**Results: volume per atom, formation energy and density of crystals of three elements**

For 6 crystals of three elements, the volume per atom, formation energy and density were computed with PBE using GPAW 26.7.0, and the results are collected in the following table.

```
crystal,structure,volume per atom (Å³),formation energy (eV/atom),density (g/cm³)
Mg3Sb2P4,P-43m,26.0,-0.132,3.127
ScZn3Ag4,Im-3m,17.3,-0.037,8.061
CrGa2B2,Imm2,11.9,0.235,5.958
MgGa2C2,P-6m2,14.1,0.803,4.430
In2TeS,Ima2,30.2,-0.344,5.354
SiGe4Sn,P3m1,25.3,0.059,4.788
```

- The formation energies range from -0.344 eV/atom for In2TeS to 0.803 eV/atom for MgGa2C2.
- When the crystals are compared in pairs, the one with the higher formation energy usually has the smaller volume per atom.
- This does not hold for MgGa2C2 compared with CrGa2B2. With a higher formation energy, 0.803 eV/atom versus 0.235 eV/atom, MgGa2C2 nonetheless has a larger volume per atom, 14.1 Å³ versus 11.9 Å³.